## Crystals that contain tin: calculated formation energy and band gap

The table below lists the formation energy and band gap of 15 crystals that contain tin, which I calculated with PBEsol in ABINIT.

| crystal | structure | formation energy (eV/atom) | band gap (eV) |
|---|---|---|---|
| Sn3C5 | P-43m | 1.1488 | 0.000 |
| NbGe2Sn | P-4m2 | 0.5640 | 0.000 |
| Si5GeSnC5 | Cm | 0.2326 | 0.000 |
| SiSn2Pb | R3m | 0.2303 | 0.000 |
| Hf3SnC2 | P-3m1 | 0.1606 | 0.000 |
| Si2GeSn | P3m1 | 0.1250 | 0.000 |
| SnP3 | R-3m | -0.0587 | 0.000 |
| LiSnNO | Pca2_1 | -0.9729 | 1.528 |
| Cs4SnS4 | P-43m | -1.0283 | 2.314 |
| SnO2 | P3_221 | -1.3061 | 1.792 |
| KGaSnO4 | P6_3 | -1.6709 | 2.284 |
| HfSn3O8 | P2 | -2.1543 | 2.191 |
| Sr2HfSnO6 | P4/mmm | -2.8464 | 2.692 |
| ZrHf2Si4SnO16 | P-4m2 | -2.9898 | 3.240 |
| Sr3Hf2SnO9 | Cmmm | -3.0458 | 3.913 |

Crystals with a larger band gap tend to have a lower formation energy, though not in every case. I find that Cs4SnS4 and HfSn3O8 break the tendency. Cs4SnS4 has the larger band gap (2.314 eV to 2.191 eV), while its formation energy, -1.0283 eV/atom, is higher than that of HfSn3O8, -2.1543 eV/atom. I find the highest formation energy for Sn3C5, 1.1488 eV/atom, and the lowest formation energy for Sr3Hf2SnO9, -3.0458 eV/atom.